The minimum direct gap, electron affinity and ionisation energy given here for 9 films with (010) faces are results of HSE06@PBE calculations carried out with GPAW. Structures relaxed beforehand with PBE were used.

| crystal | crystal structure | film | minimum direct gap (eV) | electron affinity (eV) | ionisation energy (eV) |
|---|---|---|---|---|---|
| Al3As2P(010) | Imm2 | 6.0 Å | 1.21 | 4.8 | 5.98 |
| Ge5Te4S(010) | Cm | 8.3 Å | 1.34 | 3.8 | 5.06 |
| AlGaSbAs(010) | Cm | 8.4 Å | 1.75 | 3.7 | 5.22 |
| Ga4As3P(010) | Cm | 8.0 Å | 1.95 | 3.7 | 5.43 |
| Al2Ga2InAs5(010) | Cm | 4.1 Å | 2.44 | 3.4 | 5.76 |
| ZnGeN2(010) | Pna2_1 | 9.7 Å | 2.84 | 4.1 | 6.94 |
| GaAlN2(010) | Pmc2_1 | 5.5 Å | 3.55 | 3.2 | 6.58 |
| AlB2N3(010) | Cm | 7.9 Å | 3.63 | 2.4 | 5.97 |
| PbCO3(010) | Pnma | 5.2 Å | 5.47 | 2.5 | 7.91 |

Crystals with a larger electron affinity tend to have a smaller minimum direct gap. ZnGeN2(010) does not follow this tendency. Compared with AlGaSbAs(010), it has the larger electron affinity (4.1 eV against 3.7 eV), but the larger minimum direct gap (2.84 eV against 1.75 eV). Averaged over the 4 crystals that contain arsenic, the electron affinity is 3.9 eV. Over the other crystals it is 3.2 eV.